## Calculated ionisation energy, minimum direct gap and mean nearest-neighbour distance of films that contain lanthanum

The ionisation energy, minimum direct gap and mean nearest-neighbour distance of 11 films that contain lanthanum were calculated with r2SCAN by means of the unnamed code. The values are reported in the table below.

| crystal | crystal structure | film | ionisation energy (eV) | minimum direct gap (eV) | mean nearest-neighbour distance (Å) |
|---|---|---|---|---|---|
| LaAs(001) | rock salt | 9.2 Å | 3.80 | 0.2 | 3.04 |
| LaAlO3(11-20) | R-3c | 10.7 Å | 6.43 | 4.3 | 1.97 |
| LaSi(010) | Pnma | 4.0 Å | 2.62 | 0.6 | 2.69 |
| La2O3(11-20) | P-3m1 | 7.8 Å | 4.10 | 3.3 | 2.31 |
| LaClO(100) | P4/nmm | 4.1 Å | 7.21 | 5.2 | 2.51 |
| La2SeNF(010) | C2/m | 8.1 Å | 4.03 | 2.2 | 2.41 |
| LaBiTeO2(100) | I4mm | 8.1 Å | 4.03 | 1.8 | 2.38 |
| La5As4P(010) | Immm | 6.1 Å | 3.74 | 0.4 | 2.96 |
| LaZnPO(100) | P4/nmm | 10.0 Å | 3.96 | 1.4 | 2.35 |
| LaSbO4(010) | Pbcn | 12.9 Å | 5.47 | 3.5 | 2.03 |
| La2MgHfO6(11-20) | R-3 | 11.4 Å | 6.05 | 4.4 | 2.09 |

Among the crystals listed, LaAs(001) has the largest mean nearest-neighbour distance, at 3.04 Å, whereas the smallest mean nearest-neighbour distance, 1.97 Å, belongs to LaAlO3(11-20). The mean nearest-neighbour distance and the minimum direct gap are broadly related in the opposite sense, a larger mean nearest-neighbour distance usually going with a smaller minimum direct gap. Comparison of LaClO(100) with La2O3(11-20) shows a departure from this pattern. The mean nearest-neighbour distance of LaClO(100) is larger (2.51 Å compared with 2.31 Å), whereas its minimum direct gap is larger (5.2 eV compared with 3.3 eV). A further exception is provided by La2SeNF(010) and LaZnPO(100). The larger mean nearest-neighbour distance is found for La2SeNF(010) (2.41 Å against 2.35 Å), yet its minimum direct gap of 2.2 eV is larger than the 1.4 eV obtained for LaZnPO(100).